**Longitudinal speed of sound, mean nearest-neighbour distance and elastic constant C12 of crystals of the Cu3Au type from calculation**

All values of longitudinal speed of sound, mean nearest-neighbour distance and elastic constant C12 in the table refer to 8 crystals of the Cu3Au type and were computed with UPET 0.3.1 at the PET-OMat-S level.

```
crystal	longitudinal speed of sound (km/s)	mean nearest-neighbour distance (Å)	C12 (GPa)
Al3Co	7.1	2.68	93.61
Ni3Si	6.8	2.47	163.15
TaIr3	5.3	2.77	210.64
CoCu3	5.0	2.54	133.71
Co3Rh	4.9	2.56	87.38
Ni3Au	4.7	2.61	158.53
Ti3Au	4.5	2.88	117.38
Fe3Ag	4.4	2.67	122.41
```

The elastic constant C12 does not follow the longitudinal speed of sound in any evident way across this set.